**Calculated band gaps for crystals of space group Pm**

The band gaps of 10 crystals of space group Pm were calculated with rSCAN, using Quantum ESPRESSO, and are collected in the table. Geometries were taken from a prior relaxation with PBEsol. The mean atomic mass follows from the formula alone and was not calculated.

| crystal | mean atomic mass (u) | band gap (eV) |
|---|---|---|
| Nb3Pt4WSi4 | 113 | 0.0 |
| Nb3Pd4WSi4 | 83 | 0.0 |
| TiNb5W2C4 | 77 | 0.0 |
| ZrTi2PtSi4 | 62 | 0.0 |
| MgZn2CdS4 | 49 | 2.5 |
| Ta2NbVO10 | 48 | 1.4 |
| MgZn4Cd3O8 | 47 | 0.7 |
| MgZn2CdO4 | 41 | 1.2 |
| ZrHfSi2O8 | 38 | 5.2 |
| ZrTiSi2O8 | 27 | 4.8 |

Averaged over the 3 crystals that contain zirconium, the band gap is 3.3 eV. For the remaining crystals, the mean is 0.8 eV. In most cases, the band gap is smaller where the mean atomic mass is higher. Comparing MgZn2CdS4 with MgZn4Cd3O8 gives a counterexample. The mean atomic mass of MgZn2CdS4 (49 u) exceeds that of MgZn4Cd3O8 (47 u), while the band gap of MgZn2CdS4 (2.5 eV) is larger than that of MgZn4Cd3O8 (0.7 eV).